Values of Debye temperature and bulk modulus are given for 17 crystals that contain gold. They were obtained from PET-MAD-S 1.6 calculations run in UPET.

| crystal | structure | elastic Debye temperature (K) | bulk modulus (GPa) |
|---|---|---|---|
| Cs4Au4I7Br5 | Cmm2 | 107 | 16.47 |
| Cu2AgAu3Sn2 | Pm | 147 | 93.27 |
| Au4IN | I-4m2 | 151 | 90.65 |
| InAu2Pd | P4/mmm | 158 | 117.25 |
| CuAuPdSn2 | P3m1 | 169 | 94.51 |
| Ba2AuClO2 | R-3m | 172 | 43.54 |
| La2Au2GePb | P3m1 | 177 | 66.98 |
| AuPt | P4/mmm | 180 | 171.72 |
| Ag3Au2 | R-3m | 184 | 106.07 |
| AgAuPd6Sn4 | P-3m1 | 187 | 116.98 |
| K3AuSi3Ge | Pmn2_1 | 191 | 23.59 |
| NaAu2 | cubic Laves | 191 | 74.47 |
| Ba2AuPtAs2 | P-6m2 | 208 | 58.52 |
| Li4AgAuSb2 | P-4m2 | 231 | 51.56 |
| Al2CuAu | P3m1 | 270 | 104.45 |
| Ca2AuN | R3m | 280 | 61.67 |
| Sc4Cu3Au | Im-3m | 317 | 86.16 |

Sc4Cu3Au has the highest Debye temperature in the table, 317 K. The lowest is that of Cs4Au4I7Br5, 107 K. Sorting by Debye temperature does not bring the values of bulk modulus into any recognizable order.